For 20 films that contain boron, the surface energy and mean nearest-neighbour distance were calculated at the MACE-MPA-0 level using MACE 0.3.16. The results are collected in the following table.

| crystal | crystal structure | film | surface energy (J/m²) | mean nearest-neighbour distance (Å) |
|---|---|---|---|---|
| B2PN(11-20) | P3m1 | 8.7 Å | 0.30 | 1.64 |
| AlBP2(11-20) | R3m | 8.8 Å | 0.39 | 2.04 |
| ScBS3(100) | I-4m2 | 3.4 Å | 0.39 | 2.04 |
| Al3BP4(010) | Cm | 5.6 Å | 0.60 | 2.15 |
| B3SbAs2(100) | Imm2 | 3.5 Å | 0.74 | 1.98 |
| Pt2B(10-10) | P6_3/mmc | 10.2 Å | 1.11 | 2.14 |
| MnCoB4(110) | Pmm2 | 9.4 Å | 1.75 | 1.81 |
| VMnB8(110) | P2/m | 7.4 Å | 2.23 | 1.78 |
| FeCoNi2B2(110) | Fmm2 | 3.6 Å | 2.33 | 1.97 |
| RuB2(100) | Pmmn | 8.6 Å | 2.39 | 1.87 |
| FeNiB2(100) | Pmn2_1 | 4.6 Å | 2.45 | 1.93 |
| FeCoB2(010) | Amm2 | 5.7 Å | 2.56 | 1.92 |
| Fe3CoB2(110) | Fmm2 | 3.6 Å | 2.68 | 2.01 |
| FeB(001) | Pnma | 4.0 Å | 2.81 | 1.88 |
| CoNi3B2(110) | Fmm2 | 7.3 Å | 2.82 | 2.03 |
| NbB(001) | Cmcm | 6.3 Å | 2.88 | 2.04 |
| MoB2(11-20) | R-3m | 7.5 Å | 3.10 | 1.91 |
| ZrB12(001) | Fm-3m | 3.7 Å | 3.32 | 1.74 |
| FeB4(010) | Pnnm | 5.3 Å | 3.33 | 1.73 |
| FeW2B2(100) | Immm | 6.3 Å | 3.96 | 2.05 |

The surface energy and the mean nearest-neighbour distance show no clear relation in this table. Of the crystals in the table, 3 contain phosphorus. Their mean surface energy is 0.43 J/m², against 2.40 J/m² for the others. The surface energy is highest for FeW2B2(100) and lowest for B2PN(11-20), at 3.96 J/m² and 0.30 J/m² respectively.